Table of minimum direct gap, effective electron mass and effective hole mass for crystals of space group Pm

The following data cover 16 crystals of space group Pm. Their minimum direct gap, effective electron mass and effective hole mass were calculated with LDA, using GPAW. Before these calculations, the crystal structures were relaxed with PBE. The mean atomic mass is not a calculated result but follows from the formula.

| crystal | mean atomic mass (u) | minimum direct gap (eV) | electron mass (mₑ) | hole mass (mₑ) |
|---|---|---|---|---|
| Ga3In4BN8 | 49.46 | 0.3 | 0.075 | 0.16 |
| Al4PN3 | 22.62 | 0.5 | 0.248 | 0.39 |
| ScGa3In4N8 | 51.59 | 0.5 | 0.090 | 0.29 |
| Pb2TeS | 143.51 | 0.5 | 0.582 | 0.16 |
| B4Sb2AsP | 49.08 | 0.7 | 0.297 | 0.26 |
| Al4Sb2AsP | 57.17 | 0.8 | 0.291 | 0.33 |
| Ga8As3P5 | 58.59 | 0.8 | 0.070 | 0.14 |
| Al3InAs2P2 | 50.94 | 1.1 | 0.331 | 0.19 |
| AlGa2InP4 | 50.64 | 1.1 | 0.156 | 0.24 |
| BaZn4Pb7S12 | 93.08 | 1.4 | 0.283 | 0.36 |
| Ta3SbO10 | 58.90 | 1.6 | 0.637 | 2.16 |
| ZrSiGeN4 | 35.42 | 1.8 | 0.427 | 1.38 |
| HfSiGeN4 | 47.89 | 1.9 | 0.385 | 1.34 |
| MgZnGe2O4 | 37.37 | 2.3 | 0.924 | 1.57 |
| Si3Ge3N8 | 29.59 | 3.1 | 0.388 | 1.25 |
| Si5GeN8 | 23.22 | 4.0 | 0.504 | 1.05 |

The values of effective hole mass span the interval between Ga8As3P5, with 0.14 mₑ, and Ta3SbO10, with 2.16 mₑ. Where the minimum direct gap is larger, the effective hole mass is generally larger too. The tendency does not hold for Al3InAs2P2 and Al4PN3. Here the crystal with the larger minimum direct gap, Al3InAs2P2 (1.1 eV against 0.5 eV), has the smaller effective hole mass (0.19 mₑ against 0.39 mₑ). The comparison of Si5GeN8 with Ta3SbO10 gives a further exception. The minimum direct gap is 4.0 eV for Si5GeN8 and 1.6 eV for Ta3SbO10, so Si5GeN8 has the larger minimum direct gap, yet its effective hole mass of 1.05 mₑ is smaller than the value of 2.16 mₑ for Ta3SbO10. The 5 crystals that contain germanium have a mean effective hole mass of 1.32 mₑ, against 0.43 mₑ for the rest.